**Longitudinal speed of sound, volume per atom and elastic constant C11 of crystals that contain tantalum, as calculated**

The table below lists 7 crystals that contain tantalum with their longitudinal speed of sound, volume per atom and elastic constant C11. All of these values come from PET-OMat-S calculations run in UPET 0.3.1.

| crystal | longitudinal speed of sound (km/s) | volume per atom (Å³) | C11 (GPa) |
|---|---|---|---|
| TaSiSn (P3_212) | 4.83 | 17.887 | 209 |
| KTaO3 (cubic perovskite) | 7.12 | 13.058 | 408 |
| TaNbMoC2 (R3m) | 6.42 | 12.548 | 459 |
| TaWCN (P-6) | 5.98 | 11.467 | 477 |
| Ta2WMoN4 (P-6m2) | 6.57 | 10.625 | 601 |
| Zr2TaSiC2 (P3m1) | 6.48 | 14.396 | 321 |
| TaSi2BiO8 (I-4m2) | 6.52 | 11.820 | 338 |

Of all the crystals here, TaSiSn has the largest volume per atom, at 17.887 Å³, and Ta2WMoN4 has the smallest, at 10.625 Å³. If you sort by volume per atom, the elastic constant C11 tends to drop as you go along. It is a tendency, not a strict rule. One pair that breaks the pattern is KTaO3 and TaSi2BiO8. The volume per atom of KTaO3 is 13.058 Å³ and that of TaSi2BiO8 is 11.820 Å³, yet the elastic constant C11 of KTaO3, 408 GPa, is higher than the 338 GPa of TaSi2BiO8. Averaged over the 3 crystals that contain silicon, the volume per atom is 14.701 Å³. Over the remaining crystals it is 11.925 Å³.